Results for crystals that contain gallium: minimum optical phonon frequency, density, mean nearest-neighbour distance and formation energy

Below are minimum optical phonon frequency, density, mean nearest-neighbour distance and formation energy for 16 crystals that contain gallium, as obtained from calculations with PET-MAD-S 1.6 in UPET.

| crystal | structure | min. optical phonon at Γ (cm⁻¹) | density (g/cm³) | mean nearest-neighbour distance (Å) | formation energy (eV/atom) |
|---|---|---|---|---|---|
| GaIn2AuP4 | Pmm2 | 59.0 | 5.575 | 2.42 | -0.17 |
| Sc2GaN3 | I4/mmm | 46.9 | 5.178 | 2.14 | -1.51 |
| Al2GaAsN4 | I-42m | 91.7 | 4.559 | 1.94 | -0.58 |
| ScAl2GaN4 | P-42m | 219.5 | 4.008 | 1.94 | -1.38 |
| YAl4GaN6 | Cm | 106.3 | 4.141 | 1.91 | -1.40 |
| ScGa2N3 | Cm | 120.2 | 5.069 | 1.96 | -1.04 |
| YAl3Ga2N6 | Cm | 100.9 | 4.590 | 1.92 | -1.25 |
| AlGa4As5 | I-4m2 | 61.1 | 4.946 | 2.46 | -0.48 |
| Sc4AlGa3N8 | P-4 | 142.7 | 4.307 | 1.98 | -1.35 |
| GaSb2AsP2 | I-4m2 | -49.4 | 4.735 | 2.54 | 0.20 |
| AlGa2AsN2 | P3m1 | 78.1 | 5.272 | 2.00 | -0.55 |
| GaInSbN | R3m | 64.3 | 6.133 | 2.18 | 0.02 |
| ScGaInN3 | I4mm | -124.9 | 6.713 | 2.11 | -0.72 |
| Ga5Hg | P-6m2 | -27.8 | 7.882 | 2.93 | 0.17 |
| GaInP2 | R3m | 65.8 | 4.458 | 2.41 | -0.41 |
| GaInTe2H2 | Pmm2 | -120.5 | 6.246 | 2.24 | 0.19 |

The highest minimum optical phonon frequency in the table belongs to ScAl2GaN4 (219.5 cm⁻¹), the lowest to ScGaInN3 (-124.9 cm⁻¹). Density and minimum optical phonon frequency tend to move in opposite directions here. Crystals with a higher density mostly show a lower minimum optical phonon frequency. Compared with GaInP2, ScGa2N3 has a higher density (5.069 g/cm³ against 4.458 g/cm³) but a higher minimum optical phonon frequency (120.2 cm⁻¹ against 65.8 cm⁻¹), contrary to the tendency. Averaged over the 7 entries that contain aluminium, the minimum optical phonon frequency is 114.3 cm⁻¹, compared with 3.7 cm⁻¹ for the rest.

In the phonon table, negative frequencies stand for imaginary ones. An imaginary frequency means that the structure is not stable in this form.